Calculated density and mean nearest-neighbour distance of crystals of space group I4/mmm that contain selenium

We calculated the density and mean nearest-neighbour distance of 10 crystals of space group I4/mmm that contain selenium with LDA, using SIESTA 5.4.2, and collected the results in the table. You can get the mean atomic mass from the formula alone, without any calculation of the crystal.

| crystal | density (g/cm³) | mean atomic mass (u) | mean nearest-neighbour distance (Å) |
|---|---|---|---|
| CaSe2 | 4.58 | 66 | 2.6665 |
| MgSe2 | 4.90 | 61 | 2.6925 |
| Ge3SeS2 | 4.99 | 60 | 2.6606 |
| SrSe2 | 5.03 | 82 | 2.7064 |
| BaSe2 | 5.38 | 98 | 2.7347 |
| GaSe | 6.20 | 74 | 2.5056 |
| SnPb2Se3 | 7.72 | 128 | 2.9994 |
| HgPb4Se5 | 8.75 | 142 | 2.9003 |
| Bi2SeO2 | 9.67 | 106 | 2.5056 |
| Au2SeO2 | 11.78 | 101 | 2.3494 |

As a rule, the higher the mean atomic mass, the higher the density, though not without exceptions. An exception is CaSe2: its mean atomic mass is higher than that of Ge3SeS2 (66 u against 60 u), yet its density is lower (4.58 g/cm³ against 4.99 g/cm³).

The extra room per atom decides the matter. With 23.9 Å³ per atom against 20.0 Å³, CaSe2 is less dense than Ge3SeS2 despite its heavier atoms. Compare MgSe2 4.90 g/cm³, CaSe2 4.58 g/cm³, SrSe2 5.03 g/cm³, BaSe2 5.38 g/cm³: one element moves down its group, yet the density changes direction along the way.